### Computed Debye temperature and density for a set of crystals that contain tellurium

In the table, 14 crystals that contain tellurium are listed together with their Debye temperature and density, obtained from PBEsol calculations performed in VASP.

```
crystal        structure  elastic Debye temperature (K)  density (g/cm³)
KLiHgTe2           I-4m2                            131             5.55
Hg3TeS2            I-4m2                            145             7.74
MnTe         zinc blende                            148             4.98
In3AuSb2Te2        P-4m2                            169             6.41
Cd2TeS             I-42d                            184             5.48
Mg2Zn2CdTe5        I-4m2                            190             4.93
AlAgTe2            I-42d                            194             5.41
AlInTe2           I4/mcm                            195             5.70
MgZnTe2              R3m                            198             4.68
PdPt3Te8             R-3                            212             9.97
Zn3CdTe3Se          Pmm2                            214             5.72
NbCu3Te4           P-43m                            215             6.55
K3TeF              Pm-3m                            240             3.08
Zn5Te2Se3           Imm2                            251             5.55
```

Within this set, the Debye temperature cannot be inferred from the density in any clear way. The lowest density was calculated for K3TeF, 3.08 g/cm³, whereas PdPt3Te8 reaches the highest density in the set, 9.97 g/cm³. The density hardly distinguishes Cd2TeS from Zn5Te2Se3, at 5.48 g/cm³ and 5.55 g/cm³, whereas their Debye temperatures differ markedly, 184 K against 251 K.